The table below gives the maximum atomic spin moment and band gap of 7 crystals of space group Pnma that contain oxygen, calculated with r2SCAN in VASP. Each structure had already been relaxed with PBEsol, and these calculations were performed on the resulting geometries. Unlike the other columns, the mean atomic mass is taken from the formula rather than from the calculations.

```
crystal  max. spin moment of an atom (μB)  mean atomic mass (u)  band gap (eV)
GdScO3                               6.75                 50.04          4.436
YVO3                                 1.82                 37.57          0.000
CrNiO4                               1.58                 29.11          1.002
VO2                                  1.10                 27.65          0.000
VAlO3                                1.92                 25.18          0.968
LiFePO4                              3.66                 22.54          1.115
LiMnPO4                              4.57                 22.41          3.147
```

A mean band gap of 0.323 eV is found for the 3 crystals that contain vanadium, and one of 2.425 eV for those that do not. Taken as a whole, the table suggests that a larger band gap usually accompanies a larger maximum atomic spin moment. YVO3 and CrNiO4 illustrate an exception: the maximum atomic spin moment of YVO3 (1.82 μB) is larger than that of CrNiO4 (1.58 μB), but the band gap of YVO3 (0.000 eV) is smaller than that of CrNiO4 (1.002 eV).